For 11 point defects in crystals that contain gallium, the distance to the site's neighbours, change in volume per atom and gap between filled and empty levels were calculated with HSE06 using VASP, and the results are collected in the table below.

| crystal | crystal structure | defect | mean distance to neighbours (Å) | change in volume (%) | gap between filled and empty levels (eV) |
|---|---|---|---|---|---|
| Ga2In3P5 | I-4m2 | 10% Te | 2.78 | 4.442 | 0.00 |
| YGaO3 | P6_3cm | Pb-doped, cell of 30 atoms | 2.26 | 4.104 | 0.88 |
| AgGaS2 | I-42d | 25% In | 2.46 | 3.468 | 2.07 |
| Sc2GaIn2N5 | R3m | 20% C | 2.34 | 2.462 | 0.00 |
| InGaZnO4 | R3m | Sb-doped, cell of 28 atoms | 2.27 | 1.838 | 1.65 |
| Ga2CuAgTe2Se2 | C2 | I-doped, cell of 40 atoms | 2.85 | 1.440 | 0.00 |
| GaCuTe2 | I-42d | Ag-doped, cell of 40 atoms | 2.75 | 1.116 | 1.37 |
| GaN | rock salt | 6.25% Co | 2.05 | -1.118 | 2.09 |
| GaInO3 | P6_3/mmc | 25% Al | 1.89 | -1.626 | 3.32 |
| GaP | zinc blende | B-doped, cell of 54 atoms | 2.08 | -1.929 | 2.29 |
| Ga2Te5 | I4/m | 25% Zn | 2.67 | -3.774 | 0.00 |

As the distance to the site's neighbours becomes larger, the gap between filled and empty levels mostly becomes smaller, with some exceptions. The trend does not hold everywhere. Compare AgGaS2 with 25% In and Pb-doped YGaO3, with a distance to the site's neighbours of 2.46 Å and 2.26 Å respectively. Although AgGaS2 with 25% In has the larger distance to the site's neighbours, its gap between filled and empty levels of 2.07 eV is larger than the 0.88 eV found for Pb-doped YGaO3. The mean gap between filled and empty levels is 0.46 eV among the 3 crystals that contain tellurium and 1.54 eV among the remainder.